Listed here are 6 films with (100) faces that contain carbon together with their band gap, electron affinity and ionisation energy, each obtained from a PBE calculation in CP2K. Atomic positions and cells were taken from a prior relaxation with PBEsol.

```
crystal	crystal structure	film	band gap (eV)	electron affinity (eV)	ionisation energy (eV)
Si3GeC2(100)	Imm2	7.8 Å	0.19	5.05	5.239
Si2GeC(100)	Pmn2_1	6.5 Å	0.52	4.53	5.051
Si5C(100)	Imm2	3.5 Å	0.89	4.33	5.219
Hf4P4C(100)	I4/mmm	4.5 Å	0.57	3.88	4.452
Zr4As4C(100)	I4/mmm	4.6 Å	0.55	3.79	4.338
BaCO3(100)	C2/m	13.5 Å	3.98	1.34	5.318
```

- The electron affinity and the band gap largely move against each other, and a smaller band gap is found mostly among the crystals whose electron affinity is larger.
- Compare Si5C(100) with Zr4As4C(100). The former has the larger electron affinity, 4.33 eV against 3.79 eV, but its band gap is larger, 0.89 eV against 0.55 eV.
- The largest electron affinity in the set belongs to Si3GeC2(100) (5.05 eV), and the smallest belongs to BaCO3(100) (1.34 eV).
- A mean electron affinity of 4.64 eV is found for the 3 crystals that contain silicon, compared with 3.00 eV for all other entries.